We calculated the density, density of states near the Fermi level and volume per atom of 12 crystals that contain niobium with r2SCAN, using VASP. The results are summarized in the table. The mean atomic mass in the table follows from the chemical formula alone.

| crystal | structure | density (g/cm³) | mean atomic mass (u) | DOS within 0.2 eV of the Fermi level (states/eV per atom) | volume per atom (Å³) |
|---|---|---|---|---|---|
| Ta2Nb2CN3 | Cm | 11.5 | 75.22 | 0.299 | 10.9 |
| TaNb2C3 | I4/mmm | 9.9 | 67.13 | 0.285 | 11.2 |
| Zr2Nb3C2N3 | I4mm | 7.5 | 52.72 | 0.348 | 11.7 |
| Hf3Nb2C5 | R-3m | 10.9 | 78.13 | 0.276 | 11.9 |
| Ta2NbC3 | P-62m | 11.2 | 81.81 | 0.550 | 12.2 |
| NbCo2Pt | P4/mmm | 12.8 | 101.46 | 0.324 | 13.2 |
| Nb2Co3Ru3 | P-4m2 | 10.5 | 83.23 | 1.006 | 13.2 |
| Ta3NbCN3 | Cm | 10.8 | 86.22 | 0.270 | 13.3 |
| NbAl6Mo2 | C222 | 5.3 | 49.63 | 0.772 | 15.7 |
| Nb3AlPtMo3 | R3 | 10.1 | 98.58 | 1.143 | 16.3 |
| Nb2PbC | P6_3/mmc | 10.2 | 101.26 | 0.430 | 16.5 |
| NbWO5 | I4mm | 4.6 | 50.96 | 0.274 | 18.4 |

The density of states near the Fermi level does not follow the mean atomic mass in any clear way across this set. For Ta2NbC3 and Nb2Co3Ru3, the mean atomic mass is almost the same (81.81 u against 83.23 u), whereas the density of states near the Fermi level differs clearly (0.550 states/eV per atom against 1.006 states/eV per atom). Taking only the 7 crystals that contain carbon, the density of states near the Fermi level averages 0.351 states/eV per atom. The remaining crystals average 0.704 states/eV per atom.